### Computed elastic constant C13, maximum zone-centre phonon frequency without LO shift and density, crystals of three elements

For 9 crystals of three elements, elastic constant C13, maximum zone-centre phonon frequency without LO shift and density were calculated with PET-OMat-S, using UPET. The results are collected below. Mean atomic masses are taken from the formulas, not from the calculations.

| crystal | structure | C13 (GPa) | mean atomic mass (u) | max. phonon at Γ, no LO shift (cm⁻¹) | density (g/cm³) |
|---|---|---|---|---|---|
| NbAlC2 | P-6 | 130.98 | 36 | 654 | 5.1 |
| NbMo5N6 | P-3m1 | 217.54 | 55 | 555 | 8.9 |
| Co3Pt2Si10 | R-3m | 103.68 | 57 | 389 | 6.6 |
| Zr2InS3 | P-3m1 | 19.28 | 66 | 364 | 4.9 |
| Co3Ir2Si10 | R-3m | 123.19 | 56 | 361 | 6.7 |
| Al2CoCu | P4/mmm | 120.91 | 44 | 354 | 5.9 |
| BaPtS3 | P6_3/mmc | 16.43 | 86 | 351 | 5.8 |
| Mn3Cu3Sn2 | P4mm | 79.78 | 74 | 249 | 8.4 |
| In2Cu2Bi | P3m1 | 47.96 | 113 | 155 | 8.6 |

The highest elastic constant C13 belongs to NbMo5N6 with 217.54 GPa, the lowest elastic constant C13 to BaPtS3 with 16.43 GPa. For most crystals, the higher the elastic constant C13, the lower the mean atomic mass. The trend does not always hold. NbMo5N6 has a higher elastic constant C13 than NbAlC2 (217.54 GPa against 130.98 GPa), yet its mean atomic mass is higher: 55 u compared with 36 u.